Formation energy, band gap, mean nearest-neighbour distance and density across crystals of space group P-3m1

The formation energy, band gap, mean nearest-neighbour distance and density below were calculated for 17 crystals of space group P-3m1 with r2SCAN+D3(BJ), using VASP 6.6.1.

| crystal | formation energy (eV/atom) | band gap (eV) | mean nearest-neighbour distance (Å) | density (g/cm³) |
|---|---|---|---|---|
| SbS | -0.236 | 0.0 | 2.734 | 5.00 |
| PtSb2 | -0.362 | 0.0 | 2.681 | 10.46 |
| GeSn3Se8 | -0.361 | 0.6 | 2.639 | 5.77 |
| Zr2Se3S | -1.648 | 0.7 | 2.638 | 5.02 |
| Zr2SeS3 | -1.793 | 0.9 | 2.584 | 4.22 |
| CuI | -0.353 | 2.1 | 2.576 | 6.05 |
| TaWSe4 | -0.754 | 0.0 | 2.561 | 8.82 |
| Hf2SeS3 | -1.810 | 1.1 | 2.556 | 6.41 |
| TaPtSe4 | -0.652 | 0.0 | 2.551 | 8.61 |
| ZrHf2S6 | -1.885 | 1.2 | 2.544 | 5.29 |
| WMoSe4 | -0.683 | 1.0 | 2.528 | 8.04 |
| NbSnS4 | -0.872 | 0.0 | 2.517 | 4.47 |
| Hf2TiS6 | -1.771 | 0.7 | 2.498 | 5.20 |
| Pt2TeS3 | -0.460 | 0.2 | 2.437 | 8.17 |
| TaMoS4 | -1.140 | 0.0 | 2.434 | 6.00 |
| Ga2CdSnO6 | -1.759 | 0.0 | 1.957 | 6.42 |
| MgAl2H8 | -0.077 | 5.2 | 1.627 | 1.09 |

The formation energy ranges from -1.885 eV/atom for ZrHf2S6 to -0.077 eV/atom for MgAl2H8. In this table, formation energy and mean nearest-neighbour distance show no clear relation. With -1.793 eV/atom and -1.759 eV/atom, Zr2SeS3 and Ga2CdSnO6 are close in formation energy, while their mean nearest-neighbour distance is clearly apart (2.584 Å and 1.957 Å).